Table of net spin moment per atom and electron affinity for single layers

This entry covers 9 single layers. Their net spin moment per atom and electron affinity come from HSE06 calculations run in VASP. The structures used here come from an earlier relaxation with PBE.

| crystal | net moment per atom (μB) | electron affinity (eV) |
|---|---|---|
| NiCl2 | 0.67 | 4.02 |
| MnF2 | 1.67 | 2.92 |
| CrMoGe2Te6 | 0.60 | 4.58 |
| MnCl2 | 1.67 | 3.08 |
| CrI2 | 1.33 | 3.72 |
| CrI3 | 0.75 | 4.44 |
| MnPS3 | 1.00 | 4.42 |
| MnBi2Te2Se2 | 0.71 | 4.43 |
| TiCl3 | 0.25 | 4.34 |

Crystals with a larger electron affinity mostly have a smaller net spin moment per atom. CrI3 does not fit this tendency. Its electron affinity is larger than that of TiCl3 (4.44 eV against 4.34 eV), yet its net spin moment per atom is larger (0.75 μB against 0.25 μB). MnPS3 and NiCl2 are a further exception. MnPS3 has the larger electron affinity (4.42 eV against 4.02 eV), yet its net spin moment per atom is larger (1.00 μB against 0.67 μB).